Calculated values of c-axis product of resistivity and mean free path, density and lattice parameter c across crystals of space group P4mm that contain germanium

We report the c-axis product of resistivity and mean free path, density and lattice parameter c of 8 crystals of space group P4mm that contain germanium. Every value results from a calculation with PBEsol in VASP.

| crystal | c-axis product of resistivity and mean free path (×10⁻¹⁶ Ω m²) | density (g/cm³) | c (Å) |
|---|---|---|---|
| NiIrRuGe | 10.95 | 13.585 | 5.8846 |
| TaIrRuGe | 10.08 | 15.539 | 6.8997 |
| TaV2MoGe2 | 13.48 | 9.924 | 6.9543 |
| TiTaV2Ge2 | 19.31 | 8.911 | 7.0336 |
| HfTaV2Ge2 | 23.57 | 10.870 | 7.1300 |
| ZrTaV2Ge2 | 23.12 | 9.195 | 7.1621 |
| W2Si3Ge | 37.03 | 10.550 | 7.9158 |
| Mo2Si3Ge | 43.79 | 7.059 | 7.9215 |

Of all entries, Mo2Si3Ge shows the largest c-axis product of resistivity and mean free path, at 43.79 ×10⁻¹⁶ Ω m², while TaIrRuGe shows the smallest c-axis product of resistivity and mean free path, at 10.08 ×10⁻¹⁶ Ω m². A larger c-axis product of resistivity and mean free path mostly goes with a larger lattice parameter c in this set. The trend does not hold for NiIrRuGe and TaIrRuGe. Although the c-axis product of resistivity and mean free path of NiIrRuGe is larger (10.95 ×10⁻¹⁶ Ω m² against 10.08 ×10⁻¹⁶ Ω m²), its lattice parameter c is smaller (5.8846 Å against 6.8997 Å). We split the table into the 5 crystals that contain tantalum and the others. Their mean c-axis product of resistivity and mean free path is 17.91 ×10⁻¹⁶ Ω m² and 30.59 ×10⁻¹⁶ Ω m², respectively.